We calculated the substitution energy and density of states near the Fermi level of 19 point defects in crystals that contain silicon. The method was PBEsol, and the program was GPAW.

| crystal | crystal structure | defect | substitution energy (eV) | DOS within 0.4 eV of the Fermi level (states/eV per atom) |
|---|---|---|---|---|
| Si3Ge2Sn2C3 | P3m1 | B-doped, cell of 30 atoms | -0.684 | 0.072 |
| TiNiSi4 | P4/mmm | Pt-doped, cell of 24 atoms | 0.090 | 0.326 |
| TiSi | Cmmm | Zr-doped, cell of 32 atoms | 0.128 | 0.594 |
| Si2GeC | R3m | B-doped, cell of 32 atoms | -0.890 | 0.185 |
| TiWSi4 | F222 | Ta-doped, cell of 36 atoms | 0.683 | 0.353 |
| CoCuSi4 | R-3m | Ni-doped, cell of 24 atoms | 0.542 | 0.295 |
| NiSi2 | fluorite | Ga-doped, cell of 24 atoms | -0.119 | 0.258 |
| TaNbSi4 | P2 | W-doped, cell of 36 atoms | 0.867 | 0.314 |
| Si4GeC3 | P-43m | B-doped, cell of 32 atoms | -1.976 | 0.179 |
| Ta3SiGe5 | C2 | Zr-doped, cell of 27 atoms | -0.913 | 0.310 |
| CoNi3Si8 | Pm-3m | Au-doped, cell of 24 atoms | 2.611 | 0.252 |
| AlMoSi | P3_212 | In-doped, cell of 27 atoms | 1.660 | 0.453 |
| TaSiC2 | P3m1 | Bi-doped, cell of 36 atoms | 2.910 | 0.345 |
| Si3Ge2SnC2 | Pmm2 | Sb-doped, +3% biaxial strain in the (001) plane, cell of 32 atoms | 0.065 | 0.226 |
| Ti3TaSi4 | Pmmm | Nb-doped, cell of 32 atoms | -0.245 | 0.589 |
| WSiGe | I4mm | Cu-doped, cell of 27 atoms | 1.208 | 0.294 |
| CaSi | Cmcm | Sb-doped, cell of 32 atoms | -0.117 | 0.449 |
| YSi2 | P6/mmm | Ga-doped, cell of 24 atoms | -0.161 | 0.506 |
| RuSi | CsCl type | Ga-doped, cell of 32 atoms | 0.338 | 0.153 |

The substitution energy does not follow the density of states near the Fermi level in any clear way here. Split the table in two. The 4 crystals that contain titanium have a mean density of states near the Fermi level of 0.465 states/eV per atom. The remaining ones average 0.286 states/eV per atom.